## The minimum direct gaps of crystals of space group Cm as calculated

The minimum direct gaps shown in the table for 18 crystals of space group Cm are not measured but computed, using PBE0@PBE as implemented in GPAW 26.7.0. The structures used here were not relaxed with the same method but had been relaxed beforehand with r2SCAN+D3(BJ). The column for mean atomic mass stands apart from the rest, because it is determined by the formula rather than obtained from the calculations.

<table>
<tr><th>crystal</th><th>minimum direct gap (eV)</th><th>mean atomic mass (u)</th></tr>
<tr><td>WMoSeS3</td><td>2.856</td><td>75.8</td></tr>
<tr><td>Zr2Hf3SeS9</td><td>2.575</td><td>72.4</td></tr>
<tr><td>AlB4P2N3</td><td>3.011</td><td>17.4</td></tr>
<tr><td>MgSn5O6</td><td>2.515</td><td>59.5</td></tr>
<tr><td>W4Se5S3</td><td>2.488</td><td>102.2</td></tr>
<tr><td>Ga5InTe6</td><td>1.795</td><td>102.4</td></tr>
<tr><td>Bi5SbTe9</td><td>1.205</td><td>154.3</td></tr>
<tr><td>Ga2TeSe</td><td>2.378</td><td>86.5</td></tr>
<tr><td>ZrHf2Se4S2</td><td>2.340</td><td>92.0</td></tr>
<tr><td>W4TeSe4S3</td><td>2.393</td><td>106.3</td></tr>
<tr><td>Bi2Sb2Te5S</td><td>0.947</td><td>133.2</td></tr>
<tr><td>ZrSn2Se3S3</td><td>2.138</td><td>73.5</td></tr>
<tr><td>W4SeS7</td><td>2.712</td><td>86.6</td></tr>
<tr><td>HfSeS</td><td>2.481</td><td>96.5</td></tr>
<tr><td>Bi3SbTe6</td><td>1.200</td><td>151.4</td></tr>
<tr><td>Hf2SeS3</td><td>2.423</td><td>88.7</td></tr>
<tr><td>Bi2Sb4Te8Se</td><td>0.995</td><td>133.7</td></tr>
<tr><td>WMoTe2S2</td><td>2.364</td><td>99.9</td></tr>
</table>

A general trend links the two properties, in that a higher mean atomic mass usually comes with a smaller minimum direct gap. Compare W4Se5S3 with ZrSn2Se3S3: W4Se5S3 has the higher mean atomic mass, 102.2 u against 73.5 u, while its minimum direct gap of 2.488 eV is larger than the 2.138 eV of ZrSn2Se3S3. Among the crystals in the table, 4 contain antimony. Their mean minimum direct gap is 1.087 eV, whereas the mean for the others is 2.462 eV. These calculations cannot tell us whether each of the crystals can be made, and some of them have so far existed only on paper.